### Calculated elastic constant C44, elastic constant C13 and heat capacity at 300 K of crystals of space group P-3m1

The table below lists the elastic constant C44, elastic constant C13 and heat capacity at 300 K of 15 crystals of space group P-3m1, which I calculated with PET-OMAD-S in UPET. One column differs from the others: the mean atomic mass is given by the formula, not by the calculations. Calculations of this kind leave open whether each of these crystals can be made. A few exist only on paper.

```
crystal,C44 (GPa),mean atomic mass (u),C13 (GPa),isobaric heat capacity at 300 K (J/(K·mol of atoms))
Cd3TeSe2,32,104,50.47,25.64
MgPb2SeS2,44,97,43.99,24.99
Hf2TaC2N,209,96,170.69,18.94
HfTaC2,117,96,154.85,19.79
HfMoC2,148,75,193.42,19.88
Hf2TiN3,195,74,180.99,19.63
Hf2TiC2N,195,74,133.84,18.62
SrZn2As2,30,74,32.67,24.47
Hf2TiC3,184,73,126.82,18.72
SrIn2H2,25,64,16.69,19.34
Ti2TaC2N,199,52,171.19,18.05
AlIn2N3,109,50,80.98,20.70
K2PdC2,5,42,10.60,21.54
YAl2Si2,53,40,60.01,22.19
Al2GaN3,147,28,96.00,17.82
```

Where the heat capacity at 300 K is higher, the elastic constant C44 is mostly lower. Compare Hf2TaC2N and Al2GaN3. The heat capacity at 300 K is 18.94 J/(K·mol of atoms) for Hf2TaC2N and 17.82 J/(K·mol of atoms) for Al2GaN3, the elastic constant C44 209 GPa and 147 GPa. Here the crystal with the higher heat capacity at 300 K has the higher elastic constant C44, contrary to the trend. Another exception I want to point out is AlIn2N3 against SrIn2H2: AlIn2N3 has the higher heat capacity at 300 K (20.70 J/(K·mol of atoms) versus 19.34 J/(K·mol of atoms)), but its elastic constant C44 of 109 GPa is higher than the 25 GPa of SrIn2H2. With 19.63 J/(K·mol of atoms) and 19.34 J/(K·mol of atoms), Hf2TiN3 and SrIn2H2 are almost equal in heat capacity at 300 K. Their elastic constant C44, however, is 195 GPa and 25 GPa. Of the crystals in the table, 6 contain nitrogen. Their mean heat capacity at 300 K is 18.96 J/(K·mol of atoms), against 21.84 J/(K·mol of atoms) for the remaining ones. If we sort the table by heat capacity at 300 K, Al2GaN3 comes at one end with 17.82 J/(K·mol of atoms) and Cd3TeSe2 at the other with 25.64 J/(K·mol of atoms).